Minimum direct gap, effective hole mass and density across crystals of three elements

For 8 crystals of three elements, I give the minimum direct gap, effective hole mass and density below. These are calculated values, obtained with revPBE as implemented in SIESTA. The column for mean atomic mass is derived from each formula, not computed.

| crystal | minimum direct gap (eV) | hole mass (mₑ) | mean atomic mass (u) | density (g/cm³) |
|---|---|---|---|---|
| TaGaC2 (P6_3mc) | 1.1 | 3.5 | 68.7 | 8.109 |
| CdRh2O4 (spinel) | 0.8 | 2.7 | 54.6 | 7.060 |
| LuGa3O6 (R3) | 2.5 | 2.5 | 48.0 | 7.038 |
| ZnRh2O4 (spinel) | 0.9 | 2.3 | 47.9 | 6.800 |
| ZrGeO4 (Cmmm) | 1.1 | 1.8 | 38.0 | 5.346 |
| TiSi3O8 (P2/m) | 1.2 | 1.7 | 21.7 | 4.077 |
| YGaN2 (R-3m) | 1.6 | 0.7 | 46.7 | 6.194 |
| GaB2As3 (Imm2) | 1.1 | 0.2 | 52.7 | 5.044 |

TaGaC2 has the largest effective hole mass here (3.5 mₑ), while GaB2As3 has the smallest (0.2 mₑ). On the whole, the effective hole mass follows the density: a higher density mostly comes with a larger effective hole mass. YGaN2 and ZrGeO4 do not fit the tendency. With 6.194 g/cm³ against 5.346 g/cm³, YGaN2 has the higher density, while its effective hole mass of 0.7 mₑ is smaller than the 1.8 mₑ of ZrGeO4.